In this exercise we work with 9 crystals of three elements, whose formation energy, volume per atom and net spin moment per atom were computed at the PBE level in VASP. Mean atomic masses need no calculation of this kind, since they follow from the formula.

```
crystal              formation energy (eV/atom)  volume per atom (Å³)  mean atomic mass (u)  net moment per atom (μB)
Ni21Sn2B6 (Fm-3m)                         -0.28                 10.17                 52.93                     0.015
Mn6Ni6C (Fd-3m)                            0.05                 11.60                 53.37                     1.688
Mn2SiGe (P2_1)                            -0.27                 12.25                 52.65                     0.506
TaMnP (Pnma)                              -0.78                 12.98                 88.95                     0.000
Fe2Ni3Pt3 (P-4m2)                         -0.18                 13.14                109.13                     1.183
Ta2GaNi3 (P6_3/mmc)                       -0.31                 13.47                101.28                     0.000
Mn3Al3Co2 (P-6m2)                         -0.21                 13.57                 45.45                     1.336
Ti6Al16Co7 (Fm-3m)                        -0.51                 14.06                 39.02                     0.000
Ta4Co2C (Fd-3m)                           -0.39                 14.14                121.95                     0.255
```

Splitting the table helps. For the 3 crystals that contain tantalum, the mean net spin moment per atom is 0.085 μB, and for the remaining ones it is 0.788 μB. Formation energy and net spin moment per atom tend to move together here, a higher formation energy mostly coming with a larger net spin moment per atom. Ni21Sn2B6 runs against this trend. Its formation energy is higher than that of Ta4Co2C (-0.28 eV/atom against -0.39 eV/atom), yet its net spin moment per atom is smaller (0.015 μB against 0.255 μB).

Volumes from PBE are usually slightly larger than measured ones, which makes the densities slightly too low.